Volume per atom and basal-plane product of resistivity and mean free path of crystals that contain gallium

The table below holds 10 crystals that contain gallium. Its columns give the volume per atom and basal-plane product of resistivity and mean free path. The values come from calculations with PBE in VASP 6.6.1.

```
crystal   structure  volume per atom (Å³)  basal-plane product of resistivity and mean free path (×10⁻¹⁶ Ω m²)
YGa2         P6/mmm                 21.15                                                                 13.7
Ga2BiAs         R3m                 28.55                                                                 79.0
TiGaCoNi       P4mm                 12.88                                                                 12.1
Ga2AsN          R3m                 17.43                                                                 37.9
YGa2Ni2C     I4/mmm                 15.36                                                                 15.8
TiGa         P4/mmm                 15.77                                                                  8.6
Li3Ga2         R-3m                 15.23                                                                 14.2
GaCu           P3m1                 14.65                                                                  7.8
SrGa2        P6/mmm                 26.32                                                                 17.2
LaAl2Ga2      P-3m1                 23.18                                                                 16.3
```

Ga2BiAs has the largest basal-plane product of resistivity and mean free path here, 79.0 ×10⁻¹⁶ Ω m². GaCu has the smallest, 7.8 ×10⁻¹⁶ Ω m². A larger volume per atom usually means a larger basal-plane product of resistivity and mean free path in this table. The link is a tendency, not an exact one. One exception is YGa2 against YGa2Ni2C. YGa2 has the larger volume per atom (21.15 Å³ against 15.36 Å³). Yet its basal-plane product of resistivity and mean free path is smaller: 13.7 ×10⁻¹⁶ Ω m² against 15.8 ×10⁻¹⁶ Ω m².